We calculated transverse speed of sound, Young's modulus, elastic constant C33 and longitudinal speed of sound for 14 crystals that contain gallium. The method was r2SCAN. The program was VASP. The results are listed below.

\begin{tabular}{lrrrr}
\hline
crystal & transverse speed of sound (km/s) & Young's modulus (GPa) & C33 (GPa) & longitudinal speed of sound (km/s) \\
\hline
GaAlN2 (P3m1) & 5.06 & 304.3 & 398 & 8.79 \\
Al3GaH12 (R-3m) & 4.82 & 78.2 & 93 & 7.51 \\
GaAlP2 (P3m1) & 4.08 & 134.4 & 196 & 7.06 \\
Ga4SeC2S (I-4) & 3.59 & 168.0 & 165 & 6.17 \\
Ga4SbP3 (P6\_3mc) & 3.28 & 122.5 & 178 & 5.56 \\
GaAlAs2 (P3m1) & 3.18 & 113.5 & 165 & 5.50 \\
YGaN2 (P3m1) & 2.79 & 111.5 & 228 & 6.00 \\
AlGaIn2As4 (P-4m2) & 2.68 & 92.6 & 100 & 4.75 \\
GaAlSb2 (P3m1) & 2.61 & 82.1 & 119 & 4.51 \\
GaAlSb2 (R3m) & 2.60 & 81.6 & 111 & 4.51 \\
Ga2In5As7 (R3m) & 2.37 & 78.5 & 117 & 4.29 \\
GaInSb2 (P3m1) & 2.17 & 65.7 & 104 & 3.81 \\
GaHgSbTe (R3m) & 1.82 & 57.5 & 94 & 3.33 \\
GaAgHg2S4 (I-42m) & 1.67 & 47.1 & 73 & 3.73 \\
\hline
\end{tabular}

- The elastic constant C33 ranges from 73 GPa for GaAgHg2S4 to 398 GPa for GaAlN2.
- Where the Young's modulus is higher, the elastic constant C33 is usually higher too.
- Compare Ga4SeC2S with YGaN2. The Young's modulus of Ga4SeC2S, 168.0 GPa, is higher than the 111.5 GPa of YGaN2. The elastic constant C33 of Ga4SeC2S, 165 GPa, is lower than the 228 GPa of YGaN2. This goes against the tendency.